Computed elastic constant C44, Debye temperature and elastic constant C33 of crystals that contain cadmium

For 12 crystals that contain cadmium, the elastic constant C44, Debye temperature and elastic constant C33 were calculated with PET-OMat-S in UPET. The results are given below.

| crystal | C44 (GPa) | elastic Debye temperature (K) | C33 (GPa) |
|---|---|---|---|
| Cd3SeS2 (P-3m1) | 33.42 | 273.7 | 108 |
| Be3Cd2TeS4 (R3m) | 24.91 | 300.4 | 150 |
| Zn2CdHgO4 (P3m1) | 19.36 | 257.4 | 195 |
| LiCdAgSiSe4 (I-4) | 18.38 | 212.6 | 51 |
| Mg2ZnCdS4 (P3m1) | 18.28 | 298.6 | 97 |
| Mg4CdS5 (P3m1) | 18.23 | 314.7 | 83 |
| Cd6TeSe5 (P3m1) | 13.18 | 177.8 | 71 |
| MgCd2Te2Se (P3m1) | 12.14 | 175.7 | 62 |
| CdAuSn2 (P-3m1) | 7.31 | 124.2 | 72 |
| CrCdS2 (R3m) | 7.22 | 171.1 | 82 |
| CdNiSe2 (R3m) | 3.85 | 141.2 | 81 |
| Cd7Pb (P4/mmm) | 3.19 | 77.5 | 42 |

Mg4CdS5 shows the highest Debye temperature in the table (314.7 K). The lowest Debye temperature belongs to Cd7Pb (77.5 K). The Debye temperature mostly increases along with the elastic constant C44, with some exceptions. Cd3SeS2 is an exception to this: its elastic constant C44 is higher than that of Mg4CdS5 (33.42 GPa against 18.23 GPa), yet its Debye temperature is lower (273.7 K against 314.7 K). Crystals that contain sulfur, 5 in total, average 271.7 K in Debye temperature, compared with 166.6 K for the remaining ones. With elastic constant C44 values of 18.38 GPa and 18.23 GPa, LiCdAgSiSe4 and Mg4CdS5 are close in elastic constant C44. Their Debye temperature values, 212.6 K and 314.7 K, are not.